Degree of spin polarisation near the Fermi level, density of states near the Fermi level and net spin moment per atom in crystals that contain nickel

The table lists degree of spin polarisation near the Fermi level, density of states near the Fermi level and net spin moment per atom for 7 crystals that contain nickel. All values were calculated with v2-sregTM in VASP. All crystals were relaxed with r2SCAN first.

| crystal | degree of spin polarisation (%) | DOS within 0.2 eV of the Fermi level (states/eV per atom) | net moment per atom (μB) |
|---|---|---|---|
| Fe7Ni2 (P-31m) | 64.46 | 0.83 | 2.24 |
| Co7Ni2 (P-31m) | 70.57 | 0.99 | 1.48 |
| Mn4In5Ni (P4/mmm) | 44.38 | 0.67 | 1.36 |
| Mn4Ga5Ni (P4/mmm) | 20.35 | 0.45 | 1.02 |
| Mn4Al5Ni (P4/mmm) | 27.59 | 0.49 | 0.96 |
| NiPt (P4/mmm) | 54.90 | 1.05 | 0.56 |
| Ni2Rh7 (P-31m) | 6.60 | 1.48 | 0.31 |

Sorting by degree of spin polarisation near the Fermi level brings out a trend. A higher degree of spin polarisation near the Fermi level generally means a larger net spin moment per atom. The tendency does not always hold. For NiPt, the degree of spin polarisation near the Fermi level is higher than for Mn4Ga5Ni (54.90 % against 20.35 %), and still its net spin moment per atom is smaller (0.56 μB against 1.02 μB). Only one element changes in the series Mn4Al5Ni 0.96 μB, Mn4Ga5Ni 1.02 μB, Mn4In5Ni 1.36 μB. The net spin moment per atom rises at every step down the group. Fe7Ni2 has the largest net spin moment per atom in the table, 2.24 μB. Ni2Rh7 has the smallest, 0.31 μB.